The table contains 11 point defects in crystals that contain oxygen. For each crystal it shows the maximum atomic spin moment and maximum gap near the Fermi level, calculated with AM05 in Quantum ESPRESSO 7.5. The structures used here are not relaxed with the same method. They were relaxed earlier with PBEsol.

| crystal | crystal structure | defect | max. spin moment of an atom (μB) | max. gap near the Fermi level (eV) |
|---|---|---|---|---|
| Al2SiO5 | P-1 | Si vacancy (site 1 of 2), cell of 31 atoms | 0.7 | 4.618 |
| ZrHfSi2O8 | I-4 | Cl-doped, cell of 24 atoms | 0.3 | 3.936 |
| AlGa3O6 | R3 | Ga vacancy (site 2 of 3), cell of 39 atoms | 0.4 | 3.135 |
| HfO2 | Pca2_1 | 12.5% N | 0.6 | 2.819 |
| MgTiB2O6 | R-3 | Ti-on-Mg antisite, cell of 40 atoms | 0.6 | 2.761 |
| Ba5SrO6 | C2/m | Ba vacancy (site 1 of 3), cell of 23 atoms | 0.3 | 2.730 |
| SiGe2SnO8 | Cmmm | Ge vacancy, cell of 23 atoms | 0.5 | 1.916 |
| Sr2ZrTiO6 | I4/m | 16.7% N | 0.5 | 1.532 |
| Ba2SrTi3O9 | Amm2 | 5.56% N | 0.5 | 1.100 |
| TaAlO4 | Cmmm | W-doped, cell of 24 atoms | 0.3 | 1.082 |
| GeSnO4 | Pmn2_1 | Sn vacancy, cell of 23 atoms | 0.6 | 1.040 |

There is no clear trend linking the maximum gap near the Fermi level to the maximum atomic spin moment in this set of crystals. Ba2SrTi3O9 with 5.56% N and W-doped TaAlO4 have nearly the same maximum gap near the Fermi level (1.100 eV and 1.082 eV), but clearly different maximum atomic spin moments (0.5 μB and 0.3 μB).